### Calculated density, formation energy and mean nearest-neighbour distance across crystals of space group C2/m

For 12 crystals of space group C2/m, we calculate the density, formation energy and mean nearest-neighbour distance with r2SCAN, running the calculations in VASP 6.6.1, and collect the results in the table below. Unlike the other columns, the mean atomic mass needs no calculation beyond the formula itself.

```
crystal	mean atomic mass (u)	density (g/cm³)	formation energy (eV/atom)	mean nearest-neighbour distance (Å)
AlGaS3	39	3.4	-1.005	2.293
AlGa3Cu4O8	39	6.0	-1.730	1.885
Mg2Ge3	53	4.6	0.093	2.861
TaVSi4	57	7.0	-0.353	2.575
Zr4TeSeN4	63	6.5	-1.798	2.322
NiCu6	63	9.2	0.012	2.499
Hf4Ti3N7	68	10.5	-1.979	2.169
ZrHf2TiN4	69	10.2	-1.970	2.204
Sc5Al2Sb7	81	5.3	-0.713	2.896
Hf3N4	84	10.8	-1.988	2.143
Hf4Ta2NbC7	89	12.6	-1.021	2.259
HfTa3C4	96	14.0	-0.865	2.237
```

The mean nearest-neighbour distance ranges from 1.885 Å for AlGa3Cu4O8 up to 2.896 Å for Sc5Al2Sb7. Where the mean nearest-neighbour distance is larger, the formation energy tends to be higher too. Compare Zr4TeSeN4 with HfTa3C4. The mean nearest-neighbour distance is larger for Zr4TeSeN4, 2.322 Å against 2.237 Å, and still the formation energy of Zr4TeSeN4 is lower: -1.798 eV/atom against -0.865 eV/atom. Similar mean nearest-neighbour distances do not guarantee similar formation energies. ZrHf2TiN4 has 2.204 Å and -1.970 eV/atom, while HfTa3C4 has 2.237 Å and -0.865 eV/atom.